This section collects the bulk modulus, Debye temperature, Young's modulus and longitudinal speed of sound of 8 crystals of space group P2/m. Every value was obtained from PET-OMAD-S calculations carried out in UPET 0.3.1.

| crystal | bulk modulus (GPa) | elastic Debye temperature (K) | Young's modulus (GPa) | longitudinal speed of sound (km/s) |
|---|---|---|---|---|
| Sc8AlInN10 | 196.09 | 799.65 | 342 | 8.92 |
| Ta2Pd5Ir5 | 263.72 | 370.89 | 337 | 5.00 |
| YAl2InN4 | 193.81 | 671.13 | 302 | 7.69 |
| YAlGa2N4 | 187.43 | 607.30 | 253 | 7.20 |
| Sc4Sb2AsP | 81.94 | 348.86 | 111 | 5.24 |
| Cu3PtSn4 | 95.32 | 244.07 | 96 | 3.88 |
| Au3PtSn4 | 95.98 | 184.65 | 78 | 3.33 |
| Ag3PtSn4 | 78.54 | 178.98 | 58 | 3.36 |

Of the crystals listed, Sc8AlInN10 has the highest longitudinal speed of sound (8.92 km/s), while the lowest longitudinal speed of sound belongs to Au3PtSn4 (3.33 km/s). In these crystals, a higher longitudinal speed of sound generally goes along with a higher Debye temperature. A counterexample is provided by Sc4Sb2AsP, whose longitudinal speed of sound of 5.24 km/s is higher than the 5.00 km/s of Ta2Pd5Ir5, while its Debye temperature of 348.86 K is lower than that of Ta2Pd5Ir5, which is 370.89 K.